This table covers 14 point defects in crystals that contain potassium and gives maximum atomic spin moment, maximum gap near the Fermi level and distance to the site's neighbours for each. The values come from PBE calculations run in the unnamed plane-wave code.

```json
[
  {"crystal": "K2MnS2", "crystal structure": "Ibam", "defect": "25% As", "max. spin moment of an atom (μB)": 3.774, "max. gap near the Fermi level (eV)": 0.35, "mean distance to neighbours (Å)": 2.4713},
  {"crystal": "K2PdBr4", "crystal structure": "P4/mmm", "defect": "Se-doped, cell of 28 atoms", "max. spin moment of an atom (μB)": 0.324, "max. gap near the Fermi level (eV)": 0.50, "mean distance to neighbours (Å)": 2.3660},
  {"crystal": "KSbSe2", "crystal structure": "P2/c", "defect": "Bi-doped, cell of 32 atoms", "max. spin moment of an atom (μB)": 0.282, "max. gap near the Fermi level (eV)": 0.50, "mean distance to neighbours (Å)": 2.9474},
  {"crystal": "KBa4Sb3O", "crystal structure": "Fmmm", "defect": "La-doped, cell of 36 atoms", "max. spin moment of an atom (μB)": 0.061, "max. gap near the Fermi level (eV)": 0.70, "mean distance to neighbours (Å)": 2.1622},
  {"crystal": "KCrP2S7", "crystal structure": "C2", "defect": "14.3% As", "max. spin moment of an atom (μB)": 2.437, "max. gap near the Fermi level (eV)": 0.74, "mean distance to neighbours (Å)": 2.2919},
  {"crystal": "KBiTe2", "crystal structure": "R-3m", "defect": "P-doped, −0.8% biaxial strain in the (0001) plane, cell of 28 atoms", "max. spin moment of an atom (μB)": 0.094, "max. gap near the Fermi level (eV)": 1.07, "mean distance to neighbours (Å)": 3.1740},
  {"crystal": "K2Al2Sb2O7", "crystal structure": "P-3m1", "defect": "Si-doped, cell of 26 atoms", "max. spin moment of an atom (μB)": 0.087, "max. gap near the Fermi level (eV)": 1.22, "mean distance to neighbours (Å)": 1.6690},
  {"crystal": "KNbO3", "crystal structure": "P4mm", "defect": "N-doped, cell of 40 atoms", "max. spin moment of an atom (μB)": 0.449, "max. gap near the Fermi level (eV)": 1.24, "mean distance to neighbours (Å)": 1.8949},
  {"crystal": "KSn2Cl5", "crystal structure": "I4/mcm", "defect": "12.5% In", "max. spin moment of an atom (μB)": 0.260, "max. gap near the Fermi level (eV)": 1.80, "mean distance to neighbours (Å)": 2.6219},
  {"crystal": "KYS2", "crystal structure": "R-3m", "defect": "P-doped, cell of 52 atoms", "max. spin moment of an atom (μB)": 0.399, "max. gap near the Fermi level (eV)": 1.91, "mean distance to neighbours (Å)": 2.8267},
  {"crystal": "KSbO3", "crystal structure": "R-3", "defect": "Ge-doped, cell of 40 atoms", "max. spin moment of an atom (μB)": 0.137, "max. gap near the Fermi level (eV)": 2.49, "mean distance to neighbours (Å)": 1.9449},
  {"crystal": "KZnF3", "crystal structure": "cubic perovskite", "defect": "Ag-doped, cell of 40 atoms", "max. spin moment of an atom (μB)": 0.460, "max. gap near the Fermi level (eV)": 2.82, "mean distance to neighbours (Å)": 2.2164},
  {"crystal": "KCl", "crystal structure": "rock salt", "defect": "S-doped, cell of 32 atoms", "max. spin moment of an atom (μB)": 0.773, "max. gap near the Fermi level (eV)": 3.89, "mean distance to neighbours (Å)": 3.2371},
  {"crystal": "KAlF4", "crystal structure": "I-4m2", "defect": "Pb-doped, cell of 48 atoms", "max. spin moment of an atom (μB)": 0.300, "max. gap near the Fermi level (eV)": 5.33, "mean distance to neighbours (Å)": 2.9600}
]
```

Across these rows, maximum atomic spin moment and distance to the site's neighbours vary without a clear pattern. The largest maximum atomic spin moment belongs to K2MnS2 with 25% As (3.774 μB), and the smallest maximum atomic spin moment to La-doped KBa4Sb3O (0.061 μB).